### Crystals of space group R-3m: mean nearest-neighbour distance, density of states near the Fermi level, net spin moment per atom and density

Below are the mean nearest-neighbour distance, density of states near the Fermi level, net spin moment per atom and density of 10 crystals of space group R-3m. All values come from calculations with PBE in the unnamed plane-wave code.

```
crystal     mean nearest-neighbour distance (Å)  DOS within 0.2 eV of the Fermi level (states/eV per atom)  net moment per atom (μB)  density (g/cm³)
MnAl2B6                                  1.9131                                                        0.3                     0.107              4.0
NiAgO2                                   2.0019                                                        0.5                     0.235              7.0
Mn2Ni4HgGe                               2.4698                                                        0.7                     1.035              9.8
Ni4Pt                                    2.4985                                                        1.6                     0.595             11.7
FeNi3                                    2.5013                                                        1.2                     1.111              8.7
CoCu                                     2.5014                                                        0.9                     0.827              8.9
Ni3Sn                                    2.5149                                                        1.4                     0.270              8.6
Mn2HgIr4Ge                               2.5838                                                        0.6                     1.018             16.0
CoPt                                     2.6599                                                        1.1                     1.092             15.5
AlCoAg2                                  2.7796                                                        0.7                     0.436              8.0
```

The density and the net spin moment per atom tend to rise together: crystals with a higher density mostly show a larger net spin moment per atom. With a density of 11.7 g/cm³, Ni4Pt exceeds FeNi3 (8.7 g/cm³) in this respect, yet the net spin moment per atom of Ni4Pt, 0.595 μB, is smaller than that of FeNi3, 1.111 μB. The net spin moment per atom ranges from 0.107 μB for MnAl2B6 to 1.111 μB for FeNi3. Nearly equal in density, at 8.7 g/cm³ and 8.6 g/cm³, FeNi3 and Ni3Sn still differ clearly in net spin moment per atom, at 1.111 μB and 0.270 μB.